### Calculated Poisson's ratio, band gap and entropy at 298 K for a set of crystals of space group P4_2/mnm

Calculations with VASP 6.6.1 at the PBEsol level supply the Poisson's ratio, band gap and entropy at 298 K of the 8 crystals of space group P4_2/mnm assembled in the table.

| crystal | Poisson's ratio | band gap (eV) | entropy at 298 K (J/(K·mol of atoms)) |
|---|---|---|---|
| Ge | 0.2502 | 0.857 | 33.1 |
| InP | 0.3447 | 0.707 | 32.9 |
| CdO | 0.4302 | 0.000 | 29.7 |
| AlAs | 0.3355 | 1.299 | 28.4 |
| GaP | 0.3071 | 1.047 | 27.0 |
| GaN | 0.2845 | 1.897 | 16.9 |
| MgO | 0.3527 | 3.368 | 15.1 |
| AlN | 0.2824 | 3.759 | 10.6 |

The largest band gap in the set belongs to AlN (3.759 eV), and the smallest to CdO (0.000 eV). Taken together, the entries show the band gap falling as the entropy at 298 K grows in most cases, so that a higher entropy at 298 K mostly goes with a smaller band gap. A counterexample is provided by Ge, whose entropy at 298 K is higher than that of CdO (33.1 J/(K·mol of atoms) against 29.7 J/(K·mol of atoms)) while its band gap is larger (0.857 eV against 0.000 eV).

As is usual for PBEsol, the calculated band gaps are likely to be smaller than measured values.